The minimum direct gaps given here for 7 crystals of space group C2/c that contain oxygen were obtained by calculation, using PBEsol as implemented in Quantum ESPRESSO. The calculations use structures that had first been relaxed with PBE. Unlike the other columns, the mean atomic mass was not calculated but taken from the formula of each crystal.

```
crystal    mean atomic mass (u)  minimum direct gap (eV)
GaAuO3                     62.9                     1.57
InAuO3                     72.0                     1.26
YNbO4                      41.0                     3.74
SiO2                       20.0                     5.59
Li2TaNbO6                  38.4                     3.92
ZnGeO3                     37.2                     2.12
TaNbAg2O6                  58.6                     2.12
```

SiO2 has the largest minimum direct gap in this set, 5.59 eV, while InAuO3 has the smallest, 1.26 eV. In most cases, a crystal whose mean atomic mass is higher has a minimum direct gap that is smaller, although there are exceptions. Not every pair follows the trend. YNbO4, whose mean atomic mass is higher than that of ZnGeO3 (41.0 u versus 37.2 u), has a minimum direct gap of 3.74 eV, which is larger than the 2.12 eV found for ZnGeO3.